**Computed elastic constant C44 and effective electron mass for crystals of space group R3m**

Using PBE in GPAW, elastic constant C44 and effective electron mass were calculated for 9 crystals of space group R3m, and the table gives the results.

| crystal | C44 (GPa) | electron mass (mₑ) |
|---|---|---|
| K4BeAsP | 4.2 | 0.282 |
| TiSiC2 | 29.5 | 0.825 |
| GaAlAs2 | 35.1 | 0.050 |
| Al2SbAs | 29.5 | 0.085 |
| CsRbCl2O6 | 6.8 | 1.777 |
| Na2Li2SeS | 16.6 | 0.295 |
| NaScTeS | 21.2 | 0.680 |
| CuAgBr2 | 5.6 | 0.141 |
| KNbO3 | 24.0 | 1.016 |

At the top of the range, GaAlAs2 reaches an elastic constant C44 of 35.1 GPa. At the bottom stands K4BeAsP with 4.2 GPa. No clear link between the effective electron mass and the elastic constant C44 can be seen here.